Computed effective electron mass and lattice parameter a for crystals with the zinc-blende structure

For this table we took 7 crystals with the zinc-blende structure and ran optB88-vdW calculations in CP2K to get their effective electron mass and lattice parameter a.

| crystal | electron mass (mₑ) | a (Å) |
|---|---|---|
| BAs | 0.31 | 4.83 |
| CdS | 0.10 | 5.96 |
| SnC | 0.10 | 5.12 |
| SiC | 0.30 | 4.38 |
| TiC | 0.65 | 4.73 |
| SiSn | 0.02 | 6.10 |
| SiGe | 0.26 | 5.62 |

We saw effective electron mass run against lattice parameter a in the main, so that a larger lattice parameter a usually went with a smaller effective electron mass. Take BAs and SiC. BAs had a larger lattice parameter a (4.83 Å vs. 4.38 Å) but a larger effective electron mass (0.31 mₑ vs. 0.30 mₑ), which went against the trend.

Looking down the lattice parameter a column, SiSn came out on top with 6.10 Å, while SiC was at the other end with 4.38 Å. The 3 crystals that contain carbon had a mean lattice parameter a of 4.74 Å, compared with 5.63 Å for the others.